## Computed minimum direct gaps: crystals that contain zirconium

For this exercise we took 9 crystals that contain zirconium and calculated their minimum direct gaps with mBJ, using VASP 6.6.1. The results are in the table. As a first step, done beforehand, the crystal structures had been relaxed with PBE. Unlike the other columns, the mean atomic mass needed no calculation. We worked it out from the formula.

| crystal | mean atomic mass (u) | minimum direct gap (eV) |
|---|---|---|
| Y2ZrO5 (Cmcm) | 43.6 | 5.672 |
| ZrHf2SiO8 (I-4m2) | 50.4 | 5.661 |
| ZrHfO4 (I-4m2) | 55.6 | 5.237 |
| Zr3HfO8 (Pmm2) | 48.3 | 5.194 |
| ZrO2 (Pca2_1) | 41.1 | 4.877 |
| RbZr2BiO6 (P4/mmm) | 57.3 | 3.761 |
| Zr2HfTiO8 (Amm2) | 44.7 | 3.717 |
| Sr2ZrTiO6 (Fm-3m) | 41.0 | 3.384 |
| Zr3HfSe8 (Pmm2) | 90.3 | 1.036 |

We looked for a trend between the minimum direct gap and the mean atomic mass and did not find one in this table. Of all the crystals, Y2ZrO5 had the largest minimum direct gap (5.672 eV), while Zr3HfSe8 had the smallest (1.036 eV).